**Crystals that contain aluminium: bulk modulus, transverse speed of sound and effective hole mass**

This data set lists the bulk modulus, transverse speed of sound and effective hole mass of 11 crystals that contain aluminium. All values were calculated with PBEsol in Quantum ESPRESSO 7.5.

| crystal | bulk modulus (GPa) | transverse speed of sound (km/s) | hole mass (mₑ) |
|---|---|---|---|
| ScAlN2 (P-4m2) | 169.2 | 4.163 | 1.863 |
| YAl2InO6 (P-3m1) | 190.4 | 4.108 | 1.656 |
| AlInS3 (P6_3/mmc) | 85.1 | 2.909 | 0.767 |
| Al2GaN3 (I4/mmm) | 254.3 | 6.135 | 0.731 |
| AlN (NiAs type) | 251.3 | 6.823 | 0.680 |
| MgAl2C2 (P-3m1) | 138.3 | 5.642 | 0.607 |
| Sc2AlN3 (Cmc2_1) | 167.7 | 4.430 | 0.414 |
| AlGa2InAsP3 (Pm) | 76.1 | 3.158 | 0.184 |
| AlGa2SbP2 (I-4m2) | 72.9 | 3.109 | 0.165 |
| AlGeP (P3m1) | 79.7 | 3.720 | 0.160 |
| AlIn2AsP2 (I-4m2) | 68.9 | 2.736 | 0.157 |

The largest effective hole mass in the table belongs to ScAlN2 (1.863 mₑ), and the smallest to AlIn2AsP2 (0.157 mₑ). Crystals with a higher bulk modulus generally also have a larger effective hole mass, although the pattern is not without exceptions. Al2GaN3 and ScAlN2 go against this tendency. The bulk modulus of Al2GaN3 is higher (254.3 GPa compared with 169.2 GPa), but its effective hole mass, at 0.731 mₑ, is smaller than the 1.863 mₑ of ScAlN2. Of the crystals in the table, 4 contain phosphorus. Their mean effective hole mass is 0.167 mₑ, whereas the others average 0.960 mₑ.